We report calculated elastic constant C11 and mean nearest-neighbour distance for 10 crystals of three elements. Calculations used PET-OMat-S+D3(BJ) in UPET 0.3.1.

| crystal | C11 (GPa) | mean nearest-neighbour distance (Å) |
|---|---|---|
| ZnSiN2 (R3m) | 318.75 | 1.7811 |
| CdHgS2 (P3m1) | 78.38 | 2.5475 |
| Hf3SeS5 (P3m1) | 136.01 | 2.5518 |
| TiSiC2 (P6_3mc) | 335.17 | 1.9147 |
| Cd2TeS (P3m1) | 65.03 | 2.6145 |
| ZnCdO2 (P3m1) | 137.78 | 2.0345 |
| YScN2 (P4/mmm) | 356.35 | 2.3399 |
| GaInSe2 (R3m) | 74.04 | 2.5760 |
| MgZnSe2 (P3m1) | 82.56 | 2.4806 |
| Ga4Te3S (P3m1) | 74.85 | 2.5258 |

The largest mean nearest-neighbour distance is found for Cd2TeS, the smallest mean nearest-neighbour distance for ZnSiN2. In most cases the mean nearest-neighbour distance is smaller where the elastic constant C11 is higher. Compared with Ga4Te3S, Hf3SeS5 has a higher elastic constant C11 (136.01 GPa against 74.85 GPa), while its mean nearest-neighbour distance is larger (2.5518 Å against 2.5258 Å). A further deviation occurs for YScN2 and ZnSiN2. With elastic constant C11 values of 356.35 GPa and 318.75 GPa, YScN2 has the higher elastic constant C11, yet its mean nearest-neighbour distance (2.3399 Å) is larger than that of ZnSiN2 (1.7811 Å).